**Substitution energy and density of states near the Fermi level of point defects in crystals that contain nickel**

I calculated the substitution energy and density of states near the Fermi level of 9 point defects in crystals that contain nickel with PBEsol, using Quantum ESPRESSO, and collected the results in the following table.

```
crystal	crystal structure	defect	substitution energy (eV)	DOS within 0.4 eV of the Fermi level (states/eV per atom)
LaMgNi4	F-43m	Cd-doped, cell of 24 atoms	0.2	0.87
HfGaNi	P-62m	Zn-doped, cell of 27 atoms	0.6	0.45
Ni2B	I4/mcm	C-doped, cell of 24 atoms	2.2	0.59
CoNi3Si8	Pmmm	Mn-doped, cell of 24 atoms	0.3	0.27
NiSbS	P2_13	Se-doped, cell of 24 atoms	0.3	0.44
ScNi2	cubic Laves	Nb-doped, cell of 24 atoms	1.2	0.86
ZnNiSb	half-Heusler	Ag-doped, cell of 24 atoms	1.1	0.34
ZrZnNi4	F-43m	Nb-doped, cell of 24 atoms	1.2	0.73
Al5Ni2	R-3m	Ge-doped, cell of 28 atoms	0.2	0.39
```

Cd-doped LaMgNi4 had the highest density of states near the Fermi level of all the crystals, 0.87 states/eV per atom, whereas the density of states near the Fermi level of Mn-doped CoNi3Si8 was the lowest, 0.27 states/eV per atom. I looked for a link between density of states near the Fermi level and substitution energy but found none that was clear in these data. With a density of states near the Fermi level of 0.87 states/eV per atom, Cd-doped LaMgNi4 was almost level with Nb-doped ScNi2, which had 0.86 states/eV per atom. The substitution energy of the two, however, was 0.2 eV and 1.2 eV, a clear difference. Each defect was neutral, and its energy was calculated for atoms exchanged with the pure elements.